Below are 7 films with (110) faces. Their work function, maximum atomic spin moment and density of states near the Fermi level come from WC calculations run in GPAW. The crystal structures were relaxed beforehand with PBEsol, a different method from the one used for these values.

| crystal | crystal structure | film | work function (eV) | max. spin moment of an atom (μB) | DOS within 0.2 eV of the Fermi level (states/eV per atom) |
|---|---|---|---|---|---|
| Fe5Co3Ru2(110) | – | 10 Å, Ru at the surface | 5.11 | 2.74 | 1.06 |
| Fe3Ni5Ru2(110) | – | 9 Å, Ru at the surface | 4.97 | 2.57 | 1.35 |
| MnCoNiPd(110) | Pmm2 | 8.5 Å | 4.85 | 3.64 | 0.98 |
| MnZn(110) | CsCl type | 10.4 Å | 4.74 | 3.28 | 0.79 |
| MnAl2Cu(110) | P4/mmm | 7.9 Å | 4.64 | 2.70 | 0.57 |
| Ni(110) | fcc | 7.3 Å | 4.57 | 0.79 | 1.74 |
| Co(110) | fcc | 8.6 Å | 4.55 | 1.83 | 1.12 |

No crystal here has a maximum atomic spin moment above that of MnCoNiPd(110), which is 3.64 μB, and none has one below that of Ni(110), which is 0.79 μB. As a tendency, the crystals with the higher densities of states near the Fermi level are those with the smaller maximum atomic spin moments, with some exceptions. MnCoNiPd(110) and MnAl2Cu(110) go the other way. Although the density of states near the Fermi level of MnCoNiPd(110) is higher (0.98 states/eV per atom versus 0.57 states/eV per atom), its maximum atomic spin moment of 3.64 μB is larger than the 2.70 μB found for MnAl2Cu(110). Split by whether they contain manganese, the crystals give mean maximum atomic spin moments of 3.21 μB (the 3 that do) and 1.98 μB (the rest).